Calculated densities of states near the Fermi level of crystals that contain hafnium

The table lists the densities of states near the Fermi level of 8 crystals that contain hafnium, calculated with LDA in SIESTA. The crystal structures had been relaxed beforehand with a different method, r2SCAN. The mean atomic mass follows from the formula alone and does not come from the calculations.

```
crystal             DOS within 0.2 eV of the Fermi level (states/eV per atom)  mean atomic mass (u)
Hf2AlInO6 (P4/mmm)                                                       0.07                 59.48
Hf4CN3 (I4/mmm)                                                          0.26                 96.00
Zr3HfN4 (C2/m)                                                           0.31                 63.52
HfSiGe (F222)                                                            0.32                 93.07
Zr2HfTiN4 (Pmm2)                                                         0.36                 58.10
HfCoIrSi2 (Cmme)                                                         0.47                 97.16
HfTi2V2N5 (R-3m)                                                         0.51                 44.61
Hf2Rh (I4/mcm)                                                           1.18                153.30
```

We find no clear link between the density of states near the Fermi level and the mean atomic mass in this set. The highest density of states near the Fermi level in the table belongs to Hf2Rh, at 1.18 states/eV per atom, and the lowest density of states near the Fermi level to Hf2AlInO6, at 0.07 states/eV per atom.